Point defects in crystals that contain selenium: calculated change in volume per atom and distance to the site's neighbours

For 9 point defects in crystals that contain selenium, the change in volume per atom and distance to the site's neighbours given below were calculated with PBEsol using VASP.

| crystal | crystal structure | defect | change in volume (%) | mean distance to neighbours (Å) |
|---|---|---|---|---|
| Zn4Te3Se | Amm2 | 12.5% Ga | 2.2 | 2.67 |
| Li2Mg3As2Se | P4/mmm | I-doped, cell of 32 atoms | 1.9 | 2.88 |
| Al3CuAs2Se2 | P-4m2 | Sb-doped, cell of 32 atoms | 1.6 | 2.59 |
| Cd2SeS | P3m1 | 25% As | 1.2 | 2.64 |
| Mg2SeS | R3m | Cd-doped, cell of 28 atoms | 0.6 | 2.57 |
| CdSe | wurtzite | 12.5% Nb | 0.4 | 2.54 |
| SnPbSeS | R3m | Al-doped, cell of 28 atoms | -2.0 | 2.57 |
| Cu2ZnSnSe4 | I-4 | Si-doped, cell of 32 atoms | -2.2 | 2.34 |
| Mg2Mn3AlSe8 | R-3m | Cu-doped, cell of 28 atoms | -3.1 | 2.40 |

- Zn4Te3Se with 12.5% Ga has the largest change in volume per atom in the table, 2.2 %, and Cu-doped Mg2Mn3AlSe8 the smallest, -3.1 %.
- The distance to the site's neighbours and the change in volume per atom tend to rise together: a larger distance to the site's neighbours usually means a larger change in volume per atom.
- I-doped Li2Mg3As2Se and Zn4Te3Se with 12.5% Ga go against this tendency: I-doped Li2Mg3As2Se has the larger distance to the site's neighbours (2.88 Å against 2.67 Å), yet its change in volume per atom, 1.9 %, is smaller than that of Zn4Te3Se with 12.5% Ga, 2.2 %.
- Sb-doped Al3CuAs2Se2 and Al-doped SnPbSeS show that a similar distance to the site's neighbours need not mean a similar change in volume per atom. The distances to the site's neighbours are 2.59 Å and 2.57 Å, the changes in volume per atom 1.6 % and -2.0 %.